# Calculated Debye temperature, formation energy, lattice parameter b and mean nearest-neighbour distance for crystals of space group Pnnm

The table lists the Debye temperature, formation energy, lattice parameter b and mean nearest-neighbour distance of 6 crystals of space group Pnnm, calculated with PET-OMat-S in UPET 0.3.1.

```
crystal	elastic Debye temperature (K)	formation energy (eV/atom)	b (Å)	mean nearest-neighbour distance (Å)
CoNiSn2	294.0	-0.137	6.856	2.5951
NiPb2	149.7	0.079	6.409	2.6174
PtAs2	304.4	-0.486	6.088	2.4868
OsP2	496.8	-0.521	5.951	2.2974
Pt2B	250.3	-0.256	5.668	2.1634
Ag2B	190.9	0.756	5.358	2.2181
```

Across the table, formation energy and Debye temperature tend to run in opposite directions: crystals with a higher formation energy mostly have a lower Debye temperature. Comparing CoNiSn2 with Pt2B gives a counterexample. The formation energy of CoNiSn2 (−0.137 eV/atom) exceeds that of Pt2B (−0.256 eV/atom), while the Debye temperature of CoNiSn2 (294.0 K) is higher than that of Pt2B (250.3 K). The lowest Debye temperature in the table is that of NiPb2 (149.7 K), and the highest Debye temperature is that of OsP2 (496.8 K).